Films with (11-20) faces that contain arsenic: calculated surface energy and mean nearest-neighbour distance

We calculated the surface energy and mean nearest-neighbour distance of 12 films with (11-20) faces that contain arsenic with PET-MAD-S 1.6, using UPET 0.3.1, and the results are collected in the following table.

```
crystal             crystal structure    film  surface energy (J/m²)  mean nearest-neighbour distance (Å)
BeSnAs2(11-20)                    R3m   7.9 Å                    0.7                                 2.34
AlAs(11-20)                  wurtzite  16.0 Å                    0.8                                 2.44
Hf2AsP(11-20)                P6_3/mmc   7.4 Å                    1.8                                 2.54
Cd2AsCl(11-20)                   P3m1   4.4 Å                    0.2                                 2.53
B3SbAsP(11-20)                   P3m1   3.4 Å                    1.0                                 1.95
Al3In2As2P3(11-20)                R3m   6.1 Å                    0.8                                 2.39
In5As2P3(11-20)                   R3m   6.4 Å                    0.7                                 2.56
Al3Ga2As5(11-20)                  R3m   6.0 Å                    0.8                                 2.44
AlInAsP(11-20)                   P3m1   8.2 Å                    0.6                                 2.43
Ga3Sb2As(11-20)                  P3m1   8.6 Å                    0.6                                 2.54
In2BAs3(11-20)                   P3m1   6.1 Å                    0.3                                 2.31
Ta2AsP(11-20)                   P-6m2   5.0 Å                    2.2                                 2.50
```

The highest surface energy in the table is that of Ta2AsP(11-20), at 2.2 J/m², whereas Cd2AsCl(11-20), at 0.2 J/m², has the lowest. Within this set, the surface energy does not vary in any consistent way with the mean nearest-neighbour distance.